Calculations with rev-vdW-DF2, carried out in CP2K, gave the bulk modulus, volume per atom, Debye temperature and longitudinal speed of sound of 11 crystals that contain palladium shown in the table.

| crystal | bulk modulus (GPa) | volume per atom (Å³) | elastic Debye temperature (K) | longitudinal speed of sound (km/s) |
|---|---|---|---|---|
| TaPd3 (Cu3Au type) | 218.9 | 15.40 | 277 | 4.675 |
| ZrPd3 (Cu3Au type) | 185.0 | 16.07 | 373 | 5.304 |
| Pd3Sn (Cu3Au type) | 148.8 | 16.61 | 295 | 4.515 |
| LuPd3 (Cu3Au type) | 151.8 | 16.65 | 302 | 4.414 |
| YPd3 (Cu3Au type) | 137.0 | 17.28 | 317 | 4.692 |
| Pd3Pb (Cu3Au type) | 130.5 | 17.41 | 246 | 3.907 |
| Sc2ZnPd (Heusler) | 98.0 | 18.14 | 326 | 5.018 |
| LaPd3 (Cu3Au type) | 116.4 | 18.85 | 275 | 4.242 |
| BaPd2P2 (I4/mmm) | 90.3 | 19.34 | 309 | 4.590 |
| PdPb (NiAs type) | 78.5 | 23.33 | 168 | 3.122 |
| CsRbPdIBr5 (Imm2) | 14.7 | 33.98 | 128 | 2.289 |

The Debye temperature was highest for ZrPd3 (373 K) and lowest for CsRbPdIBr5 (128 K). A tendency was seen for the longitudinal speed of sound to be higher in crystals with a higher Debye temperature. The trend was broken by LuPd3 and TaPd3: although the Debye temperature was higher for LuPd3 (302 K) than for TaPd3 (277 K), the longitudinal speed of sound of LuPd3 was lower, at 4.414 km/s against 4.675 km/s.